Each row is one of 7 films that contain indium. The columns give the ionisation energy and electron affinity. These are calculated values (WC, SIESTA). Structure relaxation was a separate step. It used another method, PBE.

| crystal | crystal structure | film | ionisation energy (eV) | electron affinity (eV) |
|---|---|---|---|---|
| In2CO(11-20) | R3m | 7.4 Å | 4.75 | 4.6 |
| InCuSeS(11-20) | P3m1 | 6.0 Å | 5.11 | 4.6 |
| Ga4InAs5(100) | Imm2 | 6.2 Å | 4.97 | 4.5 |
| In6Sb3AsP2(10-10) | P31m | 13.4 Å | 4.62 | 4.1 |
| AlGaInP3(010) | Cm | 8.0 Å | 5.34 | 4.0 |
| GaIn4Bi5(100) | I-4m2 | 9.6 Å | 4.01 | 3.9 |
| In5As2P3(100) | I-4m2 | 4.3 Å | 5.12 | 3.5 |

The ionisation energy is highest for AlGaInP3(010) (5.34 eV) and lowest for GaIn4Bi5(100) (4.01 eV). In this table, electron affinity and ionisation energy show no clear relation.